For 6 tin-doped crystals that contain palladium, I computed the change in volume per atom and substitution energy with UPET 0.3.1 at the PET-MAD-S 1.6 level, and the results are collected in the following table.

| crystal | crystal structure | defect | change in volume (%) | substitution energy (eV) |
|---|---|---|---|---|
| Sr2InPd2 | C2/c | Sn-doped, cell of 30 atoms | -0.2 | -0.3 |
| In7Pd3 | Im-3m | Sn-doped, cell of 40 atoms | 0.1 | 0.3 |
| InPd | R-3m | Sn-doped, cell of 32 atoms | 0.2 | 0.2 |
| In3Pd2 | P-3m1 | Sn-doped, cell of 30 atoms | 0.2 | 0.3 |
| AlPd | P2_13 | Sn-doped, cell of 32 atoms | 1.8 | 1.2 |
| ZnAl4Pd | I422 | Sn-doped, cell of 24 atoms | 3.7 | 1.4 |

Of the crystals in the table, Sn-doped ZnAl4Pd has the largest change in volume per atom (3.7 %) and Sn-doped Sr2InPd2 the smallest (-0.2 %). As a tendency, the change in volume per atom and the substitution energy rise together: the crystals whose change in volume per atom is larger are mostly those whose substitution energy is higher. Compared with Sn-doped In7Pd3, Sn-doped InPd has a larger change in volume per atom, 0.2 % against 0.1 %. Its substitution energy, however, is lower: 0.2 eV for Sn-doped InPd and 0.3 eV for Sn-doped In7Pd3.

The defects are neutral, and their energies refer to atoms exchanged with the pure elements.